We begin with a table of 10 point defects in crystals that contain ruthenium. It shows the density of states near the Fermi level, distance to the site's neighbours and change in volume per atom of each crystal, calculated in GPAW with r2SCAN.

<table>
<tr><th>crystal</th><th>crystal structure</th><th>defect</th><th>DOS within 0.4 eV of the Fermi level (states/eV per atom)</th><th>mean distance to neighbours (Å)</th><th>change in volume (%)</th></tr>
<tr><td>RuTe2</td><td>Pa-3</td><td>25% In</td><td>0.41</td><td>2.97</td><td>9.266</td></tr>
<tr><td>Ti5Al10Ru</td><td>P4mm</td><td>20% Hf</td><td>0.47</td><td>2.87</td><td>2.187</td></tr>
<tr><td>Ir5Ru3</td><td>Amm2</td><td>16.7% Cu</td><td>0.94</td><td>2.70</td><td>-0.608</td></tr>
<tr><td>Ru</td><td>hcp</td><td>6.25% Cu, +1.6% biaxial strain in the (0001) plane</td><td>0.92</td><td>2.69</td><td>-0.303</td></tr>
<tr><td>TaNbCo3Ru3</td><td>P-4m2</td><td>16.7% Ir</td><td>0.97</td><td>2.68</td><td>0.230</td></tr>
<tr><td>Al2CoRu</td><td>R-3m</td><td>25% Sn</td><td>0.24</td><td>2.63</td><td>6.874</td></tr>
<tr><td>YRu3B2</td><td>P6/mmm</td><td>25% C</td><td>0.58</td><td>2.15</td><td>-1.201</td></tr>
<tr><td>Ir3RuO8</td><td>C2/m</td><td>12.5% N</td><td>0.42</td><td>1.92</td><td>0.032</td></tr>
<tr><td>RuO2</td><td>rutile</td><td>25% N</td><td>0.78</td><td>1.91</td><td>0.427</td></tr>
<tr><td>KRu2BiO6</td><td>Imm2</td><td>16.7% N</td><td>0.27</td><td>1.78</td><td>0.528</td></tr>
</table>

For the crystals listed, density of states near the Fermi level and distance to the site's neighbours appear to be unrelated. The distance to the site's neighbours ranges from 1.78 Å for KRu2BiO6 with 16.7% N to 2.97 Å for RuTe2 with 25% In. Averaged over the 3 crystals that contain oxygen, the distance to the site's neighbours comes to 1.87 Å, compared with 2.67 Å for the others.